The table lists the band gaps of 12 crystals that contain sulfur, calculated with TASK in GPAW 26.7.0. Before these calculations, the structures had been relaxed with r2SCAN+D3(BJ). The mean atomic mass required no calculation. It was determined from the formula of each crystal.

| crystal | structure | mean atomic mass (u) | band gap (eV) |
|---|---|---|---|
| Sb2S3 | Pnma | 68 | 1.959 |
| As2S3 | P2_1/c | 49 | 2.582 |
| C4S3Cl4 | P-1 | 26 | 2.308 |
| GeS2 | P4_2/nmc | 46 | 2.200 |
| SiS2 | P4_2/nmc | 31 | 2.546 |
| ZrHf2S6 | P-31m | 71 | 1.761 |
| WS2 | P6_3/mmc | 83 | 1.330 |
| SnS2 | CdI2 type | 61 | 2.238 |
| WSeS | P-3m1 | 98 | 1.193 |
| Bi2S3 | Pnnm | 103 | 1.385 |
| GaS | R3m | 51 | 2.552 |
| Zr2HfS6 | P-31m | 61 | 1.680 |

Of all entries, the band gap of As2S3 was largest (2.582 eV), and that of WSeS was smallest (1.193 eV). Band gap and mean atomic mass tended to move in opposite directions: where the band gap was larger, the mean atomic mass was mostly lower. One exception was As2S3: its band gap was larger than that of C4S3Cl4 (2.582 eV against 2.308 eV), yet its mean atomic mass was higher (49 u against 26 u).